Calculated maximum gap near the Fermi level, substitution energy and maximum atomic spin moment for point defects in crystals that contain gallium

Below are the maximum gap near the Fermi level, substitution energy and maximum atomic spin moment of 13 point defects in crystals that contain gallium, each calculated with PBEsol using VASP 6.6.1.

| crystal | crystal structure | defect | max. gap near the Fermi level (eV) | substitution energy (eV) | max. spin moment of an atom (μB) |
|---|---|---|---|---|---|
| Mg2GaCuSe4 | I-42m | Cl-doped, cell of 40 atoms | 0.588 | 0.4 | 0.235 |
| Zn2Al3GaO8 | R-3m | Li-doped, cell of 28 atoms | 3.816 | 1.1 | 0.131 |
| Ga2TeS2 | I4_1md | Cd-doped, cell of 30 atoms | 1.874 | 1.2 | 0.202 |
| ZnGa2O4 | spinel | Cu-doped, cell of 28 atoms | 1.450 | 2.7 | 0.609 |
| AlGa2InO6 | Cm | Zn-doped, cell of 40 atoms | 1.707 | 2.9 | 0.181 |
| GaInN2 | P3m1 | Si-doped, cell of 36 atoms | 0.291 | 3.8 | 0.164 |
| GaAlN2 | Pmn2_1 | C-doped, cell of 32 atoms | 2.443 | 4.3 | 0.269 |
| ScAlGa2O6 | R3 | Cd-doped, cell of 40 atoms | 3.520 | 4.3 | 0.095 |
| AlGaO3 | R3c | Cd-doped, cell of 40 atoms | 3.342 | 4.5 | 0.099 |
| ScGaIn2O6 | R3 | Hg-doped, cell of 40 atoms | 1.823 | 4.6 | 0.141 |
| Li2AlGaO4 | C2/m | Cd-doped, cell of 32 atoms | 3.907 | 4.8 | 0.116 |
| Ga3InCd2O8 | R-3m | N-doped, cell of 28 atoms | 0.740 | 4.9 | 0.425 |
| SrLaGaO4 | I4mm | Pb-doped, cell of 35 atoms | 1.644 | 4.9 | 0.229 |

Crystals with a larger maximum gap near the Fermi level mostly have a smaller maximum atomic spin moment, though not in every case. I note an exception in C-doped GaAlN2 and Si-doped GaInN2. The maximum gap near the Fermi level is 2.443 eV for C-doped GaAlN2 and 0.291 eV for Si-doped GaInN2, and the maximum atomic spin moment is 0.269 μB and 0.164 μB, so the maximum atomic spin moment of C-doped GaAlN2 is larger. The 6 crystals that contain aluminium have a mean maximum atomic spin moment of 0.148 μB. The others average 0.286 μB.